## Crystals that contain germanium: volume per atom, minimum direct gap and formation energy

The values in the following table, the volume per atom, minimum direct gap and formation energy of 13 crystals that contain germanium, were obtained from PW91 calculations in SIESTA.

\begin{tabular}{lrrrr}
\hline
crystal & structure & volume per atom (Å³) & minimum direct gap (eV) & formation energy (eV/atom) \\
\hline
Si5GeN8 & I-4 & 10.17 & 3.51 & -0.9484 \\
Ti3GeO8 & Pmmm & 10.51 & 1.20 & -2.7559 \\
Hf3GeO8 & Pmmm & 12.16 & 1.16 & -3.0184 \\
Mg2Zn2GeO5 & R3m & 13.22 & 1.18 & -1.7768 \\
Si2GeO6 & C222 & 14.90 & 4.24 & -2.2056 \\
GeCO4 & Cc & 12.52 & 3.41 & -1.1416 \\
GeO2 & P3\_121 & 14.01 & 2.91 & -1.4532 \\
Sr4GeTe4Se & R3m & 34.41 & 1.06 & -1.5363 \\
ZrGeO4 & Cmmm & 11.61 & 1.03 & -2.4360 \\
Si3GeO8 & Pmmm & 8.56 & 3.16 & -2.2989 \\
Ba4GeTe4Se & R3m & 38.88 & 0.86 & -1.5584 \\
WGeO5 & I4mm & 16.76 & 1.84 & -1.6624 \\
ZrSi2GeO8 & C2 & 15.99 & 4.25 & -2.4885 \\
\hline
\end{tabular}

Sorting the crystals by volume per atom leaves their formation energy without any recognisable pattern. The largest volume per atom belongs to Ba4GeTe4Se (38.88 Å³) and the smallest to Si3GeO8 (8.56 Å³). With PW91, the calculated volumes are generally a little larger than measured, and the densities correspondingly a little too low.